### Computed elastic constant C33 and elastic constant C44 across crystals that contain zinc

For each of 12 crystals that contain zinc, the elastic constant C33 and elastic constant C44 were calculated with PET-OMAD-S, using UPET 0.3.1, and are entered in the table.

```
crystal      structure  C33 (GPa)  C44 (GPa)
ZnB12C2           R-3m        650     135.78
Ta3ZnMo3Ge          R3        310     107.27
Ti2ZnCuSi4       P-4m2        179     102.51
Zn5CdS6           P3m1        141      24.79
ZnSiP2           I-42d        135      69.27
ZnHgSeS           P3m1        117      19.11
Zn5CdSe6          P3m1        117      21.37
ZnCd2TeSe2        P3m1         84      14.12
Zn2CdHgTe4        P3m1         83      14.59
ZnHg2SeS2        I-4m2         77      21.11
ZnHg7Te5Se3        R3m         73      11.20
K4ZnBiAs           R3m         33       0.79
```

The highest elastic constant C44 in the table is that of ZnB12C2 (135.78 GPa), the lowest that of K4ZnBiAs (0.79 GPa). There is a general tendency here for a higher elastic constant C44 to go with a higher elastic constant C33. Against the trend, ZnHg2SeS2 has an elastic constant C33 of 77 GPa, lower than the 84 GPa of ZnCd2TeSe2, even though its elastic constant C44 of 21.11 GPa is higher than the 14.12 GPa of ZnCd2TeSe2. For the 5 entries that contain selenium, the mean elastic constant C44 comes to 17.38 GPa, against 65.00 GPa for the others.